## Calculated surface energy and band gap for films with (11-20) faces

The following 15 films with (11-20) faces were calculated with PBE. The program was Quantum ESPRESSO 7.5. The table shows their surface energy and band gap.

| crystal | crystal structure | film | surface energy (J/m²) | band gap (eV) |
|---|---|---|---|---|
| PdSe(11-20) | NiAs type | 3.9 Å | 0.4 | 0.0 |
| MnBi(11-20) | NiAs type | 8.6 Å | 0.7 | 0.0 |
| ZrC(11-20) | R3m | 4.9 Å | 2.1 | 0.0 |
| Ca2P(11-20) | R-3m | 14.6 Å | 0.6 | 0.0 |
| SrGe2(11-20) | CdI2 type | 10.5 Å | 0.6 | 0.0 |
| NiAs(11-20) | NiAs type | 7.3 Å | 0.9 | 0.0 |
| TaNbC2(11-20) | P-6m2 | 6.1 Å | 2.4 | 0.0 |
| SiPbC2(11-20) | P6_3mc | 5.1 Å | 0.8 | 0.3 |
| GaInAsN(11-20) | R3m | 7.6 Å | 0.5 | 0.5 |
| Hg2SeS(11-20) | P3m1 | 8.7 Å | 0.1 | 0.9 |
| ZnCd3HgTe5(11-20) | R3m | 6.9 Å | 0.2 | 1.3 |
| GaInAsP(11-20) | P3m1 | 8.3 Å | 0.5 | 1.4 |
| HgCdTe2(11-20) | P3m1 | 4.7 Å | 0.1 | 1.8 |
| PbAs2O6(11-20) | P-31m | 10.0 Å | 0.5 | 2.8 |
| NaBiF4(11-20) | R-3m | 6.2 Å | 0.3 | 3.8 |

Crystals with a higher surface energy tend to have a smaller band gap. The rule is not strict. Not every pair follows this. SiPbC2(11-20) has a surface energy of 0.8 J/m², and PdSe(11-20) one of 0.4 J/m². The band gap of SiPbC2(11-20) is larger, however, at 0.3 eV compared with 0.0 eV. On average, the surface energy is 1.8 J/m² for the 3 crystals that contain carbon, and 0.5 J/m² for the rest.